Maximum gap near the Fermi level and defect formation energy for point defects in crystals that contain titanium: calculated values

Here we have 8 point defects in crystals that contain titanium. Their maximum gap near the Fermi level and defect formation energy were computed with PBEsol, using CP2K.

| crystal | crystal structure | defect | max. gap near the Fermi level (eV) | defect formation energy (eV) |
|---|---|---|---|---|
| Zr2HfTiO8 | I-42m | Hf-on-Zr antisite, cell of 24 atoms | 3.462 | -0.52 |
| TiO2 | Pnma | O vacancy (3-fold site), cell of 23 atoms | 2.613 | 0.62 |
| HfTiPb2O6 | Amm2 | Pb vacancy, cell of 29 atoms | 2.527 | 4.70 |
| ZrHf2TiO8 | Pm | O vacancy (next to 1 Ti), cell of 23 atoms | 2.512 | 5.82 |
| SrCaTi2O6 | I-42m | Ti-on-Ca antisite, cell of 40 atoms | 2.404 | 3.05 |
| Ba2SrHfTi2O9 | P3m1 | Sr interstitial, cell of 31 atoms | 2.294 | 5.21 |
| Li8TiO6 | P6_3cm | O vacancy (next to 4 Li and 1 Ti), cell of 29 atoms | 1.984 | 6.41 |
| CaTi2PbO6 | Pmm2 | O vacancy (site 4 of 4), cell of 29 atoms | 1.531 | 4.87 |

For most of these crystals, a higher defect formation energy goes along with a smaller maximum gap near the Fermi level. The tendency does not hold for the O vacancy in ZrHf2TiO8 compared with the O vacancy in CaTi2PbO6. Although the defect formation energy of the O vacancy in ZrHf2TiO8 is higher, at 5.82 eV against 4.87 eV, its maximum gap near the Fermi level of 2.512 eV is larger than the 1.531 eV of the O vacancy in CaTi2PbO6. The 4 crystals that contain hafnium have a mean maximum gap near the Fermi level of 2.699 eV, and the others one of 2.133 eV.